Films that contain tellurium, calculated minimum direct gap, ionisation energy and electron affinity

The minimum direct gap, ionisation energy and electron affinity of 12 films that contain tellurium in this table come from PBEsol calculations in Quantum ESPRESSO 7.5.

```
crystal            crystal structure                     film  minimum direct gap (eV)  ionisation energy (eV)  electron affinity (eV)
Te3Se2O10(001)                     –   9 Å, Se at the surface                    2.514                     6.1                    3.83
Zn4TeSe2S(11-20)                P3m1                    4.0 Å                    2.837                     5.9                    3.10
Cd5Te4Se(11-20)                  R3m                    9.1 Å                    1.348                     5.3                    3.99
Zn5TeSe3S(010)                  Imm2                    8.0 Å                    1.521                     5.3                    3.76
CdTe(110)                zinc blende                    6.9 Å                    1.488                     5.2                    3.76
AgInTe2(11-20)                  P3m1                    9.1 Å                    0.883                     5.2                    4.29
Cd4TeSe3(10-10)                    –  15 Å, Te at the surface                    0.569                     5.1                    4.51
Mg5TeS4(100)                   I-4m2                    6.2 Å                    1.808                     5.0                    3.20
Bi3SbTe5Se(010)                   Cm                    6.5 Å                    0.803                     4.9                    4.17
Pb5TeSe2S2(11-20)               R-3m                    8.6 Å                    1.120                     4.7                    3.65
Ge3Sn2Te3S2(010)                  Cm                    8.3 Å                    0.757                     4.7                    3.96
GeTe(100)                          –  12 Å, Ge at the surface                    0.463                     4.2                    3.82
```

Minimum direct gap ranges from 0.463 eV for GeTe(100) to 2.837 eV for Zn4TeSe2S(11-20). Where the ionisation energy is higher, the minimum direct gap is usually larger too. An exception: Cd4TeSe3(10-10) has a higher ionisation energy than Pb5TeSe2S2(11-20) (5.1 eV against 4.7 eV), while its minimum direct gap is smaller (0.569 eV against 1.120 eV).